### Calculated minimum direct gap and electron affinity of films with (11-20) faces

The minimum direct gap and electron affinity in this table belong to 13 films with (11-20) faces and result from calculations with PBE in VASP 6.6.1. A separate LDA relaxation fixed the crystal structures before this step.

| crystal | crystal structure | film | minimum direct gap (eV) | electron affinity (eV) |
|---|---|---|---|---|
| MgSnN2(11-20) | R3m | 10.1 Å | 0.2 | 4.655 |
| Y3C2Br(11-20) | P-3m1 | 7.2 Å | 0.5 | 2.129 |
| Ge2SnTe2Se(11-20) | P3m1 | 8.3 Å | 0.7 | 4.003 |
| YSc2AlN4(11-20) | R3m | 7.9 Å | 0.7 | 2.517 |
| AlBAs2(11-20) | R3m | 12.8 Å | 0.8 | 4.534 |
| YScAlN3(11-20) | P3m1 | 9.5 Å | 1.3 | 2.163 |
| AlGaSbAs(11-20) | P3m1 | 4.1 Å | 1.6 | 3.728 |
| NaAlSeS(11-20) | R3m | 12.6 Å | 2.0 | 2.848 |
| MgSnSeS(11-20) | R3m | 3.9 Å | 2.5 | 2.860 |
| Al2CO(11-20) | P-6m2 | 5.1 Å | 2.5 | 2.957 |
| MgGeO3(11-20) | R-3 | 4.9 Å | 2.9 | 4.009 |
| LiNbO3(11-20) | R3c | 10.1 Å | 3.2 | 3.779 |
| NaCNO(11-20) | R3m | 3.5 Å | 5.0 | 1.643 |

The electron affinity is largest for MgSnN2(11-20), at 4.655 eV, and smallest for NaCNO(11-20), at 1.643 eV. The minimum direct gap and the electron affinity show no clear relation in this table. The 3 crystals that contain carbon have a mean electron affinity of 2.243 eV. The others average 3.510 eV.